Computed values of density, formation energy, minimum direct gap and effective hole mass for crystals of space group Cm

The table below lists the density, formation energy, minimum direct gap and effective hole mass of 11 crystals of space group Cm, as I calculated them with PBEsol in VASP 6.6.1.

```
crystal     density (g/cm³)  formation energy (eV/atom)  minimum direct gap (eV)  hole mass (mₑ)
NaLaZr2O6              5.26                       -3.26                      3.6            1.45
Mg6Cd2SeS7             2.97                       -1.19                      2.2            0.60
Al5As3P2               3.20                       -0.49                      1.7            0.28
ScGa4InN6              5.81                       -0.67                      1.6            0.52
Al7As3P4               2.97                       -0.51                      1.6            0.30
Zn6Cd2SeS7             4.56                       -0.72                      1.4            0.43
AlInSe3                5.24                       -0.61                      1.1            0.70
Y2AlGaP4               3.29                       -0.61                      1.1            1.25
Mg2GeS2O2              3.41                       -1.57                      1.0            0.58
Al2In3As5              4.95                       -0.28                      0.4            0.08
Al2GaInSb4             4.96                       -0.09                      0.4            0.08
```

In most pairs of crystals, the one with the larger effective hole mass has the lower formation energy. I note Y2AlGaP4 and Mg2GeS2O2 as one departure from the rule. The effective hole mass of Y2AlGaP4 (1.25 mₑ) is larger than that of Mg2GeS2O2 (0.58 mₑ), and still its formation energy, -0.61 eV/atom, is higher than -1.57 eV/atom. I split the table into the 3 crystals that contain arsenic and the others. The mean effective hole mass is 0.22 mₑ for the first group and 0.70 mₑ for the second.